### Results for point defects in crystals that contain magnesium: change in volume per atom, gap between filled and empty levels and distance to the site's neighbours

Calculations with HSE06 in VASP gave the change in volume per atom, gap between filled and empty levels and distance to the site's neighbours of the 14 point defects in crystals that contain magnesium shown below.

| crystal | crystal structure | defect | change in volume (%) | gap between filled and empty levels (eV) | mean distance to neighbours (Å) |
|---|---|---|---|---|---|
| MgSe | zinc blende | Sn-doped, cell of 54 atoms | 1.52 | 1.86 | 2.85 |
| Mg2Si2AsP3 | C2 | Te-doped, cell of 64 atoms | 0.58 | 0.00 | 2.71 |
| MgSiP2 | I-42d | Sb-doped, cell of 64 atoms | 1.15 | 0.00 | 2.52 |
| MgGeO3 | R-3 | 16.7% S | 21.20 | 4.53 | 2.52 |
| Mg2PN3 | Cmc2_1 | 25% Sb | 11.39 | 0.58 | 2.51 |
| MgTe | wurtzite | 6.25% Be | −2.46 | 3.30 | 2.50 |
| MgZnSe2 | Cm | Al-doped, +0.8% biaxial strain in the (10-10) plane, cell of 32 atoms | 1.05 | 0.00 | 2.46 |
| Mg2C | antifluorite | Ag-doped, cell of 24 atoms | 1.10 | 0.00 | 2.45 |
| MgCu2GeTe4 | I-42m | 25% As | −6.43 | 0.00 | 2.44 |
| Mg2AlAgS4 | I-42m | Fe-doped, cell of 64 atoms | −0.29 | 3.35 | 2.39 |
| Mg3BN3 | P6_3/mmc | P-doped, cell of 56 atoms | 3.63 | 1.70 | 2.32 |
| MgAl2O4 | Cmcm | 6.25% S | 7.68 | 5.48 | 2.22 |
| MgO | rock salt | Na-doped, cell of 32 atoms | 1.70 | 0.00 | 2.22 |
| Mg2C3 | Pnnm | 8.33% O | 1.07 | 2.38 | 1.96 |

The distance to the site's neighbours ranges from 1.96 Å for Mg2C3 with 8.33% O to 2.85 Å for Sn-doped MgSe. No clear relation between distance to the site's neighbours and gap between filled and empty levels is apparent in this table. The distance to the site's neighbours hardly separates Sb-doped MgSiP2 (2.52 Å) from MgTe with 6.25% Be (2.50 Å). Their gaps between filled and empty levels, 0.00 eV and 3.30 eV, differ distinctly.